Table of band gap, density, formation energy and mean nearest-neighbour distance for crystals that contain selenium

For this part of the report, 14 crystals that contain selenium were calculated with PBEsol in VASP 6.6.1, and their band gap, density, formation energy and mean nearest-neighbour distance are given in the table.

```
crystal     structure  band gap (eV)  density (g/cm³)  formation energy (eV/atom)  mean nearest-neighbour distance (Å)
Na6SeC          P-6m2          0.000            2.116                        0.15                               2.6614
GeSe        rock salt          0.000            5.855                       -0.24                               2.7806
PdTeSe         Pca2_1          0.000            8.101                       -0.32                               2.6046
ZnPb2Se3         P3m1          0.571            6.330                       -0.39                               2.6549
Sb4SeS3I4          Pm          1.198            4.984                       -0.42                               2.7355
Na6SeC           R-3m          0.000            1.772                        0.19                               2.6492
La8Se3S5O4         P1          2.089            5.761                       -2.68                               2.5933
Cu2P2Se7         C2/m          0.000            4.878                        0.10                               2.2930
Ge4SeS3         Pm-3m          0.000            4.912                       -0.25                               2.7002
Ba4SeS3         Pm-3m          1.970            4.612                       -2.12                               3.1948
In2BiSbSe4       C2/m          0.000            6.793                       -0.34                               2.9512
Sr3MgSe4        Pm-3m          0.706            4.484                       -1.77                               3.0335
HfSn3Se8         R-3m          0.000            6.189                       -0.54                               2.6885
MgZn3Se2S2         Cm          1.514            4.251                       -0.85                               2.3790
```

Sorting the crystals by formation energy did not bring them into any recognisable order of mean nearest-neighbour distance. The largest mean nearest-neighbour distance in the table was found for Ba4SeS3, at 3.1948 Å, while the smallest mean nearest-neighbour distance was that of Cu2P2Se7, at 2.2930 Å.